**Calculated distance to the site's neighbours, substitution energy and change in volume per atom for point defects in crystals that contain titanium**

Each row is one of 14 point defects in crystals that contain titanium. The columns give the distance to the site's neighbours, substitution energy and change in volume per atom. These are calculated values (PET-MAD-S 1.6, UPET 0.3.1).

| crystal | crystal structure | defect | mean distance to neighbours (Å) | substitution energy (eV) | change in volume (%) |
|---|---|---|---|---|---|
| Ti3AlC | Pm-3m | In-doped, cell of 35 atoms | 3.007 | -0.1 | 0.608 |
| Ti3Pt | Pm-3n | Hf-doped, cell of 32 atoms | 2.965 | 0.3 | 0.985 |
| Ti3TaSi4 | Pmmm | Sb-doped, cell of 32 atoms | 2.956 | 0.9 | 3.161 |
| TiTaAl2 | Cmmm | Hf-doped, cell of 36 atoms | 2.888 | -0.2 | 0.769 |
| TiAl2 | Cmmm | Ta-doped, cell of 36 atoms | 2.828 | 0.5 | 0.001 |
| SrTiO3 | cubic perovskite | Ag-doped, cell of 40 atoms | 2.800 | 7.2 | -0.427 |
| TiSi2 | Cmcm | W-doped, cell of 30 atoms | 2.659 | 1.5 | -0.390 |
| TiCo6W | P4/mmm | Hf-doped, cell of 32 atoms | 2.572 | 0.4 | 1.304 |
| HfTiB4 | P6/mmm | Ag-doped, cell of 24 atoms | 2.477 | 6.3 | 2.975 |
| TiMo7N8 | P3m1 | P-doped, cell of 32 atoms | 2.366 | 1.8 | 3.425 |
| TiN | rock salt | Bi-doped, cell of 32 atoms | 2.288 | 8.9 | 4.428 |
| ZrTiN2 | R-3m | Mo-doped, cell of 28 atoms | 2.210 | 3.2 | 0.103 |
| Ti4O5 | I4/m | W-doped, cell of 36 atoms | 2.111 | 4.1 | 0.651 |
| BaSr2Ti3O9 | P-3m1 | Nb-doped, cell of 30 atoms | 1.993 | 1.3 | 1.631 |

Ag-doped SrTiO3 has the smallest change in volume per atom of all entries. Bi-doped TiN has the largest change in volume per atom. Knowing the distance to the site's neighbours of a crystal in this table does not help you guess its change in volume per atom. The distance to the site's neighbours of Hf-doped Ti3Pt is 2.965 Å. That of Sb-doped Ti3TaSi4 is 2.956 Å, almost the same. Still, their change in volume per atom values differ clearly: 0.985 % and 3.161 %.